This table holds surface energy and mean nearest-neighbour distance of 13 films with (100) faces that contain nitrogen. Each value is a PET-OMat-S+D3(BJ) result from UPET 0.3.1.

| crystal | crystal structure | film | surface energy (J/m²) | mean nearest-neighbour distance (Å) |
|---|---|---|---|---|
| In2AsN(100) | Pmn2_1 | 5.8 Å | 0.7 | 2.251 |
| AlGa2As2N(100) | I-4m2 | 5.7 Å | 0.9 | 2.199 |
| ScInN2(100) | C2/m | 4.8 Å | 2.4 | 2.100 |
| ScIn2N3(100) | Cmc2_1 | 5.3 Å | 1.7 | 2.089 |
| Sc3In2N5(100) | C2/m | 4.7 Å | 3.2 | 2.066 |
| YSc4N5(100) | C2/m | 4.7 Å | 3.5 | 2.042 |
| GaInN2(100) | Pmn2_1 | 10.2 Å | 1.6 | 1.973 |
| Mg2SiSnN4(100) | I-4 | 7.1 Å | 3.1 | 1.859 |
| MgSiN2(100) | Pna2_1 | 7.9 Å | 2.3 | 1.766 |
| LiSiNO(100) | Pca2_1 | 5.2 Å | 1.8 | 1.682 |
| B3PN2(100) | Imm2 | 8.3 Å | 1.5 | 1.598 |
| NaNO2(100) | Imm2 | 3.5 Å | 0.3 | 1.529 |
| Si2CN4(100) | Aea2 | 13.8 Å | 1.4 | 1.489 |

The surface energy ranges from 0.3 J/m² for NaNO2(100) to 3.5 J/m² for YSc4N5(100). In this table, mean nearest-neighbour distance and surface energy show no clear relation. Of the crystals listed, 4 contain scandium. For them the surface energy averages 2.7 J/m². The remaining crystals average 1.5 J/m².